PET-OMat-S calculations in UPET give the surface energy and mean nearest-neighbour distance of the 11 films with (110) faces that contain niobium listed here.

```
crystal         crystal structure   film  surface energy (J/m²)  mean nearest-neighbour distance (Å)
NbC(110)              zinc blende  8.5 Å                  1.806                                2.053
HfTiNbN3(110)                I4mm  6.6 Å                  1.078                                2.137
HfNbCN(110)                P4/mmm  4.5 Å                  1.327                                2.159
TaNb3(110)                  Fm-3m  7.0 Å                  2.074                                2.793
NbN(110)                   I4_1md  5.1 Å                  2.544                                2.156
TaNbN2(110)                Cmc2_1  4.1 Å                  2.549                                2.091
Nb3Co2Mo(110)                Fmm2  4.2 Å                  2.413                                2.435
TiNbGe4(110)                 F222  8.6 Å                  1.668                                2.614
Ta2Nb3CN4(110)             I4/mmm  6.6 Å                  1.076                                2.145
ScNbSi4(110)                 F222  6.4 Å                  1.825                                2.480
NbAs(110)                  I4_1md  4.9 Å                  1.491                                2.639
```

Sorting by mean nearest-neighbour distance leaves the surface energy without any clear pattern.